# Crystals of space group P6_3mc that contain carbon: density, minimum direct gap and lattice parameter a

Using Quantum ESPRESSO 7.5 with PBEsol, we calculated the density, minimum direct gap and lattice parameter a of 10 crystals of space group P6_3mc that contain carbon. The results are tabulated here.

<table>
<tr><th>crystal</th><th>density (g/cm³)</th><th>minimum direct gap (eV)</th><th>a (Å)</th></tr>
<tr><td>TiSi2C3</td><td>3.47</td><td>1.097</td><td>3.138</td></tr>
<tr><td>HfSi2C3</td><td>6.23</td><td>0.908</td><td>3.207</td></tr>
<tr><td>ZrSi2C3</td><td>4.18</td><td>0.590</td><td>3.209</td></tr>
<tr><td>VAlC2</td><td>3.68</td><td>0.823</td><td>3.289</td></tr>
<tr><td>TiGeC2</td><td>4.83</td><td>1.335</td><td>3.301</td></tr>
<tr><td>SiSnC2</td><td>5.42</td><td>2.218</td><td>3.318</td></tr>
<tr><td>VInC2</td><td>5.79</td><td>1.315</td><td>3.413</td></tr>
<tr><td>NbGaC2</td><td>5.91</td><td>0.573</td><td>3.437</td></tr>
<tr><td>TaGaC2</td><td>8.69</td><td>1.197</td><td>3.440</td></tr>
<tr><td>CuCSN</td><td>3.05</td><td>2.261</td><td>3.751</td></tr>
</table>

We find the lowest density for CuCSN, 3.05 g/cm³, and the highest for TaGaC2, 8.69 g/cm³. We see no systematic dependence of density on minimum direct gap here. Replacing one element by its heavier group neighbour raises density each time: TiSi2C3 3.47 g/cm³, ZrSi2C3 4.18 g/cm³, HfSi2C3 6.23 g/cm³.